Silicon-doped crystals: change in volume per atom, substitution energy and distance to the site's neighbours

Listed here are 8 silicon-doped crystals with their change in volume per atom, substitution energy and distance to the site's neighbours, calculated at the r2SCAN+D3(BJ) level using the unnamed plane-wave code.

| crystal | crystal structure | defect | change in volume (%) | substitution energy (eV) | mean distance to neighbours (Å) |
|---|---|---|---|---|---|
| Sb2TeSe2 | R3m | Si-doped, cell of 35 atoms | −1.239 | 2.200 | 2.816 |
| As2Te3 | R-3m | Si-doped, cell of 35 atoms | −0.659 | 0.306 | 2.808 |
| AlGaPN | R3m | Si-doped, cell of 28 atoms | 0.275 | 2.737 | 2.313 |
| AlGa3P4 | P-4m2 | Si-doped, cell of 32 atoms | 0.538 | 2.064 | 2.384 |
| AlP | NiAs type | Si-doped, cell of 48 atoms | 0.553 | 2.163 | 2.553 |
| HfC | rock salt | Si-doped, cell of 54 atoms | 1.708 | 3.316 | 2.466 |
| Ti8C5 | R-3m | Si-doped, cell of 26 atoms | 3.703 | 3.972 | 2.304 |
| SrTiO3 | I4/mcm | Si-doped, cell of 40 atoms | 5.136 | 11.064 | 2.336 |

- A larger change in volume per atom usually goes together with a higher substitution energy in this table.
- The tendency does not hold for Si-doped AlGa3P4 and Si-doped Sb2TeSe2. The change in volume per atom is 0.538 % for Si-doped AlGa3P4 and −1.239 % for Si-doped Sb2TeSe2, so it is larger for Si-doped AlGa3P4, whereas the substitution energy of Si-doped AlGa3P4 (2.064 eV) is lower than that of Si-doped Sb2TeSe2 (2.200 eV).
- Another case I found runs against the trend as well. For Si-doped AlP the change in volume per atom is 0.553 % and for Si-doped AlGaPN it is 0.275 %, so Si-doped AlP has the larger change in volume per atom. Even so, the substitution energy of Si-doped AlP, 2.163 eV, is lower than that of Si-doped AlGaPN, 2.737 eV.
- Si-doped SrTiO3 has the highest substitution energy in the table, at 11.064 eV, while Si-doped As2Te3 has the lowest, at 0.306 eV.

I treat the defects as neutral and give their energies for exchange of atoms with the pure elements.